### Calculated band gap and formation energy for crystals of space group P31m that contain phosphorus

Using VASP with PBEsol, the band gap and formation energy were calculated for 6 crystals of space group P31m that contain phosphorus, and the results are collected in the table below. It should be said that the mean atomic mass is taken from the formula and not from the calculations.

```
crystal       band gap (eV)  formation energy (eV/atom)  mean atomic mass (u)
In6SbAs3P2             0.00                     -0.1627                    91
GaIn5P6                0.72                     -0.2258                    69
Al2Ga3InP3N3           0.00                     -0.4582                    43
Eu3Zn6AsP5             0.00                     -0.7454                    72
In6Sb2AsP3             0.00                     -0.1121                    92
Al6AsP2N3              0.00                     -0.6523                    28
```

Of the crystals in the table, In6Sb2AsP3 has the highest formation energy, at -0.1121 eV/atom, and Eu3Zn6AsP5 has the lowest formation energy, at -0.7454 eV/atom. Crystals with a higher formation energy mostly have a higher mean atomic mass as well, although this is a tendency and not a strict rule. Al2Ga3InP3N3 and Eu3Zn6AsP5 go against this tendency. Al2Ga3InP3N3 has the higher formation energy of the two (-0.4582 eV/atom against -0.7454 eV/atom), but its mean atomic mass (43 u) is lower than that of Eu3Zn6AsP5 (72 u). These results do not show whether each crystal can be produced in practice, and some of the structures exist only on paper.